### Results for crystals that contain aluminium: Debye temperature, minimum direct gap and elastic constant C13

Here we collect Debye temperature, minimum direct gap and elastic constant C13 of 7 crystals that contain aluminium, each value calculated with LDA using SIESTA 5.4.2.

| crystal | structure | elastic Debye temperature (K) | minimum direct gap (eV) | C13 (GPa) |
|---|---|---|---|---|
| Al2InSb3 | I-4m2 | 254.7 | 0.92 | 41.1 |
| Al2BiAs | P-4m2 | 268.0 | 0.15 | 43.2 |
| Al2CuAsTe2 | I-4m2 | 280.3 | 0.92 | 54.4 |
| Al2CuAsSe2 | I-4m2 | 317.5 | 0.80 | 63.8 |
| Al2SbAs | P-4m2 | 330.5 | 0.70 | 48.3 |
| AlInO3 | R3m | 599.3 | 2.54 | 137.9 |
| Sc2AlN3 | P-3m1 | 952.4 | 1.70 | 104.7 |

The table shows the minimum direct gap mostly following the elastic constant C13: higher elastic constant C13, larger minimum direct gap. Al2SbAs and Al2InSb3 do not fit the tendency. With the higher elastic constant C13 (48.3 GPa against 41.1 GPa), Al2SbAs still has the smaller minimum direct gap (0.70 eV against 0.92 eV).